## Computed band gap, electron affinity and ionisation energy for films that contain selenium

All values of band gap, electron affinity and ionisation energy in the table refer to 10 films that contain selenium and were computed with GPAW 26.7.0 at the HSE06@PBE level. The crystal structures used in these calculations had previously been relaxed at the PBE level.

| crystal | crystal structure | film | band gap (eV) | electron affinity (eV) | ionisation energy (eV) |
|---|---|---|---|---|---|
| Zn2SeS(11-20) | R3m | 7.9 Å | 3.1 | 3.514 | 6.6 |
| Zn4TeSeS2(010) | Cm | 4.0 Å | 3.5 | 2.994 | 6.5 |
| Cd3SeS2(11-20) | P3m1 | 8.5 Å | 2.3 | 4.197 | 6.5 |
| In2Se3(110) | Imm2 | 3.9 Å | 2.5 | 3.853 | 6.4 |
| ZnCdSe2(11-20) | R3m | 12.6 Å | 2.1 | 4.188 | 6.3 |
| Ge4Se5S3(100) | C2 | 10.2 Å | 2.1 | 4.093 | 6.2 |
| BiSbSe3(100) | Pnma | 5.8 Å | 1.5 | 4.275 | 5.7 |
| Bi2Sb2Te3Se3(010) | Cm | 4.2 Å | 2.4 | 3.252 | 5.6 |
| LiSbSe2(010) | P2_1/m | 11.5 Å | 0.9 | 4.314 | 5.2 |
| NaSbSeS(11-20) | R3m | 8.1 Å | 2.1 | 2.842 | 4.9 |

Among the crystals in the table, Zn2SeS(11-20) has the highest ionisation energy (6.6 eV), whereas NaSbSeS(11-20) has the lowest (4.9 eV). A larger band gap is mostly found in crystals whose ionisation energy is also higher. For ZnCdSe2(11-20) and Bi2Sb2Te3Se3(010) the tendency does not hold. With 6.3 eV, the ionisation energy of ZnCdSe2(11-20) is higher than the 5.6 eV of Bi2Sb2Te3Se3(010), yet its band gap, 2.1 eV, is smaller than 2.4 eV. The 4 crystals that contain antimony have a mean ionisation energy of 5.3 eV, while the remaining ones average 6.4 eV.